**A comparison of density and mean nearest-neighbour distance across crystals that contain molybdenum**

Calculations with MACE-MPA-0 in MACE provide the density and mean nearest-neighbour distance of the 8 crystals that contain molybdenum shown in the table below. Of the quantities listed, only the mean atomic mass is independent of the calculations, since it is fixed by the formula.

```
crystal          density (g/cm³)  mean nearest-neighbour distance (Å)  mean atomic mass (u)
NbMoO5 (I4mm)                3.4                                 1.91                  38.4
SrMoO4 (I4_1/a)              4.4                                 1.94                  41.3
NaMo6Se8 (R-3)               6.3                                 2.57                  82.0
Zr3MoN4 (Cmmm)               7.5                                 2.27                  53.2
Nb2MoN3 (P-6m2)              8.4                                 2.19                  54.0
HfMoB4 (Pmmm)                9.4                                 2.00                  52.9
TaMo5 (Cmmm)                11.4                                 2.73                 110.1
PtMo3 (Pm-3n)               12.7                                 2.58                 120.7
```

Crystals with a larger mean nearest-neighbour distance tend, on the whole, to have a higher mean atomic mass as well. Zr3MoN4 departs from this trend. Its mean nearest-neighbour distance is larger than that of Nb2MoN3 (2.27 Å against 2.19 Å), yet its mean atomic mass is lower (53.2 u against 54.0 u).